For 11 crystals that contain oxygen, the table reports minimum direct gap, effective hole mass and effective electron mass as obtained from calculations with LDA. These calculations were carried out in CP2K 2026.2. All calculations start from structures that had been relaxed with r2SCAN. Unlike the other columns, the mean atomic mass comes from the formula alone.

```json
[
  {"crystal": "Ti2SnPb3O9", "structure": "P4mm", "minimum direct gap (eV)": 2.02, "hole mass (mₑ)": 0.581, "mean atomic mass (u)": 65.34, "electron mass (mₑ)": 0.7},
  {"crystal": "ZrTiPb2O6", "structure": "R3m", "minimum direct gap (eV)": 2.68, "hole mass (mₑ)": 0.621, "mean atomic mass (u)": 64.95, "electron mass (mₑ)": 1.3},
  {"crystal": "Mg2Cd3Sn3O8", "structure": "C2", "minimum direct gap (eV)": 1.18, "hole mass (mₑ)": 0.840, "mean atomic mass (u)": 54.37, "electron mass (mₑ)": 1.1},
  {"crystal": "GeSn3O8", "structure": "Pmmm", "minimum direct gap (eV)": 0.56, "hole mass (mₑ)": 1.621, "mean atomic mass (u)": 46.40, "electron mass (mₑ)": 0.2},
  {"crystal": "MgZn3Cd2O6", "structure": "Cm", "minimum direct gap (eV)": 0.41, "hole mass (mₑ)": 0.316, "mean atomic mass (u)": 45.10, "electron mass (mₑ)": 0.1},
  {"crystal": "ScZn3InO6", "structure": "R3m", "minimum direct gap (eV)": 1.04, "hole mass (mₑ)": 1.477, "mean atomic mass (u)": 41.08, "electron mass (mₑ)": 0.3},
  {"crystal": "K2ZrO3", "structure": "Pnma", "minimum direct gap (eV)": 3.63, "hole mass (mₑ)": 2.421, "mean atomic mass (u)": 36.24, "electron mass (mₑ)": 0.5},
  {"crystal": "Zn2AlGa3O8", "structure": "R-3m", "minimum direct gap (eV)": 2.92, "hole mass (mₑ)": 2.021, "mean atomic mass (u)": 35.35, "electron mass (mₑ)": 0.3},
  {"crystal": "Zr2Al2O7", "structure": "C2/m", "minimum direct gap (eV)": 3.48, "hole mass (mₑ)": 1.627, "mean atomic mass (u)": 31.67, "electron mass (mₑ)": 1.3},
  {"crystal": "ScZnAlO4", "structure": "Imma", "minimum direct gap (eV)": 3.31, "hole mass (mₑ)": 1.003, "mean atomic mass (u)": 28.76, "electron mass (mₑ)": 0.4},
  {"crystal": "AlHO2", "structure": "Pa-3", "minimum direct gap (eV)": 5.46, "hole mass (mₑ)": 1.083, "mean atomic mass (u)": 15.00, "electron mass (mₑ)": 0.4}
]
```

In most cases, a higher mean atomic mass goes with a smaller minimum direct gap. One exception concerns Ti2SnPb3O9 and MgZn3Cd2O6. Of the two, Ti2SnPb3O9 has the higher mean atomic mass, at 65.34 u compared with 45.10 u. Its minimum direct gap of 2.02 eV is nevertheless larger than the 0.41 eV found for MgZn3Cd2O6. Another exception involves ZrTiPb2O6 and ScZn3InO6. Here ZrTiPb2O6 has a higher mean atomic mass, 64.95 u versus 41.08 u. Its minimum direct gap of 2.68 eV is still larger than the 1.04 eV of ScZn3InO6. Crystals that contain aluminium number 4 in this table. Their mean minimum direct gap is 3.79 eV, compared with 1.65 eV for the others. Across the table, the minimum direct gap is largest for AlHO2 and smallest for MgZn3Cd2O6. The two values are 5.46 eV and 0.41 eV.